## Results for crystals that contain iron: Debye temperature and Poisson's ratio

For 11 crystals that contain iron I calculated the Debye temperature and Poisson's ratio with EAM, using LAMMPS 22 Jul 2025. The results are in the table.

```
crystal      structure  elastic Debye temperature (K)  Poisson's ratio
Fe4Ni             I4/m                          476.6           0.3235
Fe7Ni             Cmmm                          442.9           0.3077
FeCo         CsCl type                          424.5           0.3377
Fe3Co4Ni5       P4/mmm                          398.4           0.3300
FeNi2Cu            R3m                          390.8           0.3188
FeNi4Pd          P-3m1                          367.9           0.3292
Fe3Co3Ni2         P2/m                          366.4           0.3472
Fe2Ni4PdPt        Pmmm                          322.7           0.3511
Fe2Ni3Pd2Pt       Pmm2                          308.0           0.3557
FePd2Pt           Pmmm                          300.9           0.3705
Fe6PdPt         P4/mmm                          291.9           0.3660
```

There was a general tendency for a higher Debye temperature to go with a lower Poisson's ratio. One exception was FeCo: its Debye temperature was higher than that of FeNi2Cu (424.5 K against 390.8 K), yet its Poisson's ratio was higher (0.3377 against 0.3188). For the 4 crystals that contain platinum, the Poisson's ratio averaged 0.3608, compared with 0.3277 for the remaining ones.